The table lists band gap, lattice parameter b and lattice parameter a for 7 crystals of space group Ibam, calculated with r2SCAN+D3(BJ) in VASP.

```
crystal  band gap (eV)    b (Å)  a (Å)
SnSe2             1.59   9.3147  6.358
GeSe2             1.19   9.1717  6.210
BeI2              4.27  11.3902  6.027
GeS2              2.22   8.9045  5.912
BeBr2             5.95  10.4013  5.512
SiS2              3.14   9.5800  5.489
BeCl2             7.08   9.6869  5.147
```

Band gap and lattice parameter b tend to rise together: where band gap is larger, lattice parameter b is usually larger. BeCl2 and BeI2 go against this tendency. BeCl2 has the larger band gap (7.08 eV against 4.27 eV), yet its lattice parameter b is smaller: 9.6869 Å against 11.3902 Å. The series BeCl2 9.6869 Å, BeBr2 10.4013 Å, BeI2 11.3902 Å shows lattice parameter b increasing at every step down the group.